The data cover 19 point defects in crystals that contain aluminium. Their outward shift of the neighbours, defect formation energy and maximum shift of a host atom were computed in UPET at the PET-OMat-S level.

```
crystal     crystal structure                                                                        defect  mean outward shift of neighbours (Å)  defect formation energy (eV)  max. shift of a host atom (Å)
Al2GaIn2P5                R3m                                     P vacancy (site 1 of 5), cell of 29 atoms                                -0.193                         1.974                            0.3
AlIn2As3                I-4m2                                           Al-on-In antisite, cell of 30 atoms                                -0.149                        -0.461                            0.2
AlAs                    I-4m2         As vacancy, +1.5% biaxial strain in the (001) plane, cell of 31 atoms                                -0.144                         3.808                            0.1
Al4In2P5N                  Cm                              P-on-Al antisite (site 3 of 4), cell of 24 atoms                                -0.042                         2.317                            0.1
GaAlN2                     Cm                                     N vacancy (site 5 of 6), cell of 35 atoms                                -0.034                         3.672                            0.1
Ti3Al2MoN2               P3m1                                                  Mo vacancy, cell of 31 atoms                                -0.028                         1.690                            0.1
Al6CoIr5                 Cmmm                    Al vacancy (next to 6 Al, 1 Co and 7 Ir), cell of 35 atoms                                -0.020                         2.213                            0.1
Al3Cu                   P-3m1                                                  Cu vacancy, cell of 35 atoms                                -0.006                         0.583                            0.1
TiAl3Ni2                P-3m1                                                  Ni vacancy, cell of 23 atoms                                -0.004                         1.360                            0.0
Al4NiPt3                   R3                                                  Ni vacancy, cell of 31 atoms                                 0.001                         1.197                            0.1
Nb2Al                P6_3/mmc                            Al-on-Nb antisite (14-fold site), cell of 36 atoms                                 0.003                         0.390                            0.2
AlRu                     R-3m  Ru-on-Al antisite, −1.5% biaxial strain in the (111) plane, cell of 32 atoms                                 0.007                         0.629                            0.0
Al4CoNiRh2             P4/mmm                                                  Al vacancy, cell of 31 atoms                                 0.007                         2.181                            0.1
AlPtMo6                  Pm-3                                           Pt-on-Al antisite, cell of 32 atoms                                 0.013                         0.891                            0.0
Al3As2P                  P3m1                                            As-on-P antisite, cell of 24 atoms                                 0.058                         0.255                            0.1
Sc4AlN5                  R-3m                                     N vacancy (site 2 of 3), cell of 39 atoms                                 0.060                         3.787                            0.1
Cr4AlCuSe8              F-43m                   Cu-on-Se antisite (next to 3 Cr and 1 Cu), cell of 28 atoms                                 0.091                         2.944                            0.4
AlGaO3                    R32                                                  Ga vacancy, cell of 39 atoms                                 0.153                         8.297                            0.4
LuAlNiRe                F-43m                                           Lu-on-Re antisite, cell of 32 atoms                                 0.186                        -0.627                            0.2
```

The outward shift of the neighbours and the maximum shift of a host atom show no clear relation in this table. Only neutral defects are considered. Their energies assume exchange of atoms with the pure elements.